The table below lists formation energy, density and mean nearest-neighbour distance for 8 crystals that contain niobium, calculated with PBEsol in GPAW.

```
crystal,structure,formation energy (eV/atom),density (g/cm³),mean nearest-neighbour distance (Å)
ScNbPt2,Amm2,-0.85,13.023,2.69
Nb2WMo2,R-3m,-0.09,11.541,2.73
Nb4Cu3Ir,P4/mmm,-0.10,10.607,2.73
NbFePb2O6,P4/mmm,-1.74,8.832,2.10
Ta2NbV3C6,P-6,-0.01,8.505,2.04
ZrHf2NbSe8,P-4m2,-0.88,7.218,2.64
NbSi2BiO8,I-4m2,-2.34,5.811,1.74
TiNbN2,P3m1,-1.15,5.685,1.96
```

On the whole, the density rises with the mean nearest-neighbour distance: where the mean nearest-neighbour distance is larger, the density is mostly higher too. Nb4Cu3Ir and ScNbPt2 go against this tendency. Nb4Cu3Ir has the larger mean nearest-neighbour distance (2.73 Å against 2.69 Å), yet its density is lower (10.607 g/cm³ against 13.023 g/cm³).